# Ionisation energy and band gap across films that contain selenium

Let's look at 8 films that contain selenium. We use VASP with PBEsol+D3(BJ) to calculate their ionisation energy and band gap, and the table sums them up. We take the crystal structures as relaxed beforehand with PBE, and compute everything here on top of them.

| crystal | crystal structure | film | ionisation energy (eV) | band gap (eV) |
|---|---|---|---|---|
| MgZnSe2(11-20) | P3m1 | 8.3 Å | 6.067 | 2.29 |
| Ca2TeSe(11-20) | R-3m | 8.7 Å | 4.530 | 1.81 |
| Cd2SeS(11-20) | P3m1 | 4.3 Å | 6.061 | 2.23 |
| Mg6Te2SeS3(10-10) | P31m | 12.8 Å | 5.976 | 2.45 |
| Zn2SeS(10-10) | P6_3mc | 10.3 Å | 5.609 | 1.52 |
| Ga2SeS2(100) | Imm2 | 3.7 Å | 6.097 | 2.43 |
| Hg5Te3Se2(11-20) | R3m | 9.2 Å | 5.164 | 0.63 |
| MgHg2Te2Se(100) | I-4m2 | 4.6 Å | 5.473 | 1.22 |

If we compare any two crystals, the one with the larger band gap most often has the higher ionisation energy as well. Ca2TeSe(11-20) breaks this: its band gap is 1.81 eV against 1.22 eV for MgHg2Te2Se(100), so it has the larger band gap, yet its ionisation energy of 4.530 eV is lower than the 5.473 eV of MgHg2Te2Se(100).

If we scan the band gap column, Mg6Te2SeS3(10-10) comes out on top and Hg5Te3Se2(11-20) ends up at the bottom. Among these crystals, 4 contain sulfur. Their band gap averages 2.16 eV, compared with 1.49 eV for the others.